**Crystals of space group Cmmm: volume per atom, lattice parameter c and net spin moment per atom**

Each of the 9 crystals of space group Cmmm in this table has its volume per atom, lattice parameter c and net spin moment per atom given, calculated with LDA in GPAW.

```
crystal   volume per atom (Å³)  c (Å)  net moment per atom (μB)
VMnO4                     9.03   2.77                      0.46
VCrO4                     9.20   2.81                      0.49
CoPt3O6                  10.57   3.14                      0.30
CrCu5                    11.39   3.56                      0.58
CoRu                     12.00   4.20                      0.88
CoRh                     12.23   4.24                      1.05
FeRh                     12.49   4.21                      1.53
MnMo                     12.81   4.03                      0.55
Mn2FePd3                 13.23   3.61                      1.77
```

The net spin moment per atom ranges from 0.30 μB for CoPt3O6 up to 1.77 μB for Mn2FePd3. Crystals with a larger net spin moment per atom mostly have a larger volume per atom too.

CoRu and MnMo go against this. CoRu has the larger net spin moment per atom, 0.88 μB to 0.55 μB, while its volume per atom of 12.00 Å³ is smaller than the 12.81 Å³ of MnMo. Of the crystals here, 3 contain oxygen. The net spin moment per atom averages 0.42 μB among them and 1.06 μB among the rest.